# Computed effective hole mass, mean nearest-neighbour distance and effective electron mass across crystals of space group R-3m

What follows is a table of effective hole mass, mean nearest-neighbour distance and effective electron mass for 9 crystals of space group R-3m, computed with PBE in Quantum ESPRESSO.

| crystal | hole mass (mₑ) | mean nearest-neighbour distance (Å) | electron mass (mₑ) |
|---|---|---|---|
| NaCoO2 | 4.488 | 2.05 | 1.157 |
| Li2TaCo3O8 | 2.744 | 1.93 | 1.245 |
| LiAlF4 | 2.471 | 1.96 | 0.582 |
| CuRhO2 | 2.100 | 2.15 | 0.543 |
| BaMgC2O6 | 1.896 | 1.54 | 0.966 |
| Mg3Zn2O5 | 1.203 | 2.14 | 0.310 |
| NaScSe2 | 0.378 | 2.80 | 0.691 |
| CaSnSe2 | 0.268 | 3.01 | 0.201 |
| BP | 0.264 | 1.87 | 0.350 |

Mostly, the crystals with a larger effective hole mass also show a larger effective electron mass. An exception shows up with LiAlF4, whose effective hole mass of 2.471 mₑ is larger than that of BaMgC2O6 (1.896 mₑ). Its effective electron mass, 0.582 mₑ, is nonetheless smaller than the 0.966 mₑ of BaMgC2O6. One more exception concerns CuRhO2 and NaScSe2. The effective hole mass is 2.100 mₑ for CuRhO2 and 0.378 mₑ for NaScSe2, so the effective hole mass of CuRhO2 is larger. Even so, CuRhO2 ends up with an effective electron mass of 0.543 mₑ, which is smaller than the 0.691 mₑ of NaScSe2.